# Point defects in crystals that contain oxygen and their calculated outward shift of the neighbours, maximum shift of a host atom and defect formation energy

We calculated the outward shift of the neighbours, maximum shift of a host atom and defect formation energy of 9 point defects in crystals that contain oxygen using SevenNet-0 as implemented in SevenNet, and the results are collected in the following table.

```
crystal    crystal structure                                      defect  mean outward shift of neighbours (Å)  max. shift of a host atom (Å)  defect formation energy (eV)
MgZn2O3                I-4m2  O vacancy (next to 4 Zn), cell of 29 atoms                                  -0.2                          0.219                          4.57
ScGaCu2O4              P-3m1         Ga-on-Sc antisite, cell of 32 atoms                                  -0.1                          0.123                          4.14
Ba2YNbO6               Fm-3m                Ba vacancy, cell of 29 atoms                                   0.1                          0.144                          8.02
BaZrO3                I4/mcm                Zr vacancy, cell of 29 atoms                                   0.1                          0.176                         15.64
Mg3Zn5O8                P3m1  Mg vacancy (site 2 of 3), cell of 47 atoms                                   0.3                          0.579                          7.87
SiO2                      P1   O vacancy (site 4 of 8), cell of 23 atoms                                  -0.2                          0.397                          5.71
ZrTiNO                   R3m         Ti-on-Zr antisite, cell of 28 atoms                                  -0.1                          0.133                         -0.35
Ba2Hf7O16                R-3   O vacancy (site 1 of 4), cell of 24 atoms                                   0.0                          0.059                          7.36
CaSeO4                I4_1/a                 O vacancy, cell of 23 atoms                                  -0.1                          0.239                          0.82
```

In general, a larger outward shift of the neighbours goes along with a higher defect formation energy in this set. For the Ti-on-Zr antisite in ZrTiNO and the O vacancy in MgZn2O3 the tendency does not hold. With -0.1 Å, the outward shift of the neighbours of the Ti-on-Zr antisite in ZrTiNO is larger than the -0.2 Å of the O vacancy in MgZn2O3, yet its defect formation energy, -0.35 eV, is lower than 4.57 eV. Defect energies are for neutral defects and for atoms exchanged with the pure elements.